The table lists 6 point defects in crystals that contain germanium with their density of states near the Fermi level, change in volume per atom and distance to the site's neighbours, calculated with rSCAN in GPAW.

<table>
<tr><th>crystal</th><th>crystal structure</th><th>defect</th><th>DOS within 0.4 eV of the Fermi level (states/eV per atom)</th><th>change in volume (%)</th><th>mean distance to neighbours (Å)</th></tr>
<tr><td>W4Si5Ge3</td><td>Amm2</td><td>25% Mo</td><td>0.1</td><td>-0.058</td><td>2.64</td></tr>
<tr><td>GeSn</td><td>zinc blende</td><td>25% In</td><td>0.3</td><td>-0.026</td><td>2.63</td></tr>
<tr><td>LiPd2Ge</td><td>Heusler</td><td>25% Al</td><td>0.4</td><td>-0.406</td><td>2.61</td></tr>
<tr><td>Ge</td><td>diamond</td><td>12.5% As</td><td>0.3</td><td>3.129</td><td>2.52</td></tr>
<tr><td>Si3GeC2</td><td>Cmc2_1</td><td>As-doped, cell of 24 atoms</td><td>0.1</td><td>6.231</td><td>2.32</td></tr>
<tr><td>Si2GeSnC2</td><td>I-4m2</td><td>Bi-doped, cell of 30 atoms</td><td>0.1</td><td>1.442</td><td>2.28</td></tr>
</table>

- A tendency is seen for the change in volume per atom to be smaller in crystals whose distance to the site's neighbours is larger.
- Against the tendency, the change in volume per atom of W4Si5Ge3 with 25% Mo is larger than that of LiPd2Ge with 25% Al (-0.058 % against -0.406 %), although W4Si5Ge3 with 25% Mo has the larger distance to the site's neighbours (2.64 Å against 2.61 Å).
- As-doped Si3GeC2 has the largest change in volume per atom (6.231 %) and LiPd2Ge with 25% Al the smallest change in volume per atom (-0.406 %).